**Calculated band gaps for crystals of space group P-3m1 that contain chlorine**

This table gives 7 crystals of space group P-3m1 that contain chlorine with their band gaps, calculated in FLEUR with PBE. Geometries come from an earlier relaxation with PBEsol. Mean atomic mass is taken from the formula alone.

```
crystal	mean atomic mass (u)	band gap (eV)
Rb2CuSbCl6	56.89	1.87
Cs2NaCl3	65.86	4.81
Li2CuCl3	30.63	2.45
Cs2AlCuCl6	56.90	2.27
CsRbCl2	72.32	5.02
Cs3BrCl2	91.59	5.12
Ca2NCl	32.40	2.17
```

The band gap of Cs3BrCl2, 5.12 eV, is the largest in the table. That of Rb2CuSbCl6, 1.87 eV, is the smallest. On the whole, mean atomic mass follows band gap: the larger the band gap, the higher the mean atomic mass, with exceptions.

One exception: the band gap of Li2CuCl3 is larger than that of Rb2CuSbCl6, 2.45 eV against 1.87 eV, yet its mean atomic mass, 30.63 u, is lower than 56.89 u. Crystals that contain caesium (4 of them) average 4.30 eV in band gap. The others average 2.16 eV. With PBE, calculated band gaps usually fall below measured values.